Elastic constant C12 and maximum zone-centre phonon frequency without LO shift for a set of crystals of space group P-6m2

This table gathers calculated values of elastic constant C12 and maximum zone-centre phonon frequency without LO shift for 12 crystals of space group P-6m2. The calculations used SevenNet-l3i5 and were run in SevenNet.

| crystal | C12 (GPa) | max. phonon at Γ, no LO shift (cm⁻¹) |
|---|---|---|
| CrNi3 | 236.65 | 313.4 |
| Cu7Au | 147.59 | 232.8 |
| LuY2ScO6 | 128.69 | 606.8 |
| La2ZrS2N2 | 108.35 | 519.1 |
| Zr3Ta2C5 | 177.31 | 709.2 |
| Cu5Sn3 | 113.71 | 223.8 |
| Ta2AsP | 77.53 | 341.9 |
| AlGaIn2S6 | 76.63 | 420.2 |
| YGaRu3Bi | 117.89 | 233.5 |
| Na4SrCS | 60.87 | 274.8 |
| MgScInC | 29.82 | 489.0 |
| Al2AgAuO4 | 97.58 | 667.6 |

Among these crystals, Zr3Ta2C5 has the highest maximum zone-centre phonon frequency without LO shift (709.2 cm⁻¹) and Cu5Sn3 the lowest (223.8 cm⁻¹). The maximum zone-centre phonon frequency without LO shift does not follow the elastic constant C12 in any obvious way here. The calculations say nothing about whether each of these crystals can be made, and a few are so far only on paper.